Band gap, formation energy, volume per atom and effective hole mass calculated for crystals that contain indium

The 11 crystals that contain indium in the table below were treated with rev-vdW-DF2 in VASP, and their calculated band gap, formation energy, volume per atom and effective hole mass are listed.

```
crystal     structure  band gap (eV)  formation energy (eV/atom)  volume per atom (Å³)  hole mass (mₑ)
In4Se3S            Cm            0.3                      −0.510                  29.0           0.118
Ga2InSe3           Cm            0.4                      −0.521                  26.5           0.123
Ga3InSe4           Cm            0.4                      −0.529                  26.2           0.142
InBN2            Pmmn            0.6                      −0.083                  11.3           0.298
InAlN2           P3m1            0.6                      −0.493                  12.3           0.761
Ga3In5S8           Cm            0.8                      −0.636                  24.6           0.273
AlIn7S8            Cm            0.9                      −0.647                  26.1           0.285
Cr3InCl4O4       Fmm2            0.9                      −1.649                  16.8           1.212
Al5In3Se8          Cm            1.1                      −0.646                  26.8           0.306
ScInN2           R-3m            1.9                      −0.950                  12.1           0.419
NbInPb2O6        Pmm2            2.3                      −1.968                  15.2           0.744
```

- In general, the band gap tends to be larger where the effective hole mass is larger.
- InAlN2 and AlIn7S8 depart from this pattern: with 0.761 mₑ against 0.285 mₑ, InAlN2 has the larger effective hole mass, yet its band gap of 0.6 eV is smaller than the 0.9 eV found for AlIn7S8.
- At 1.212 mₑ, the effective hole mass of Cr3InCl4O4 is the largest in the set. The smallest value, 0.118 mₑ, belongs to In4Se3S.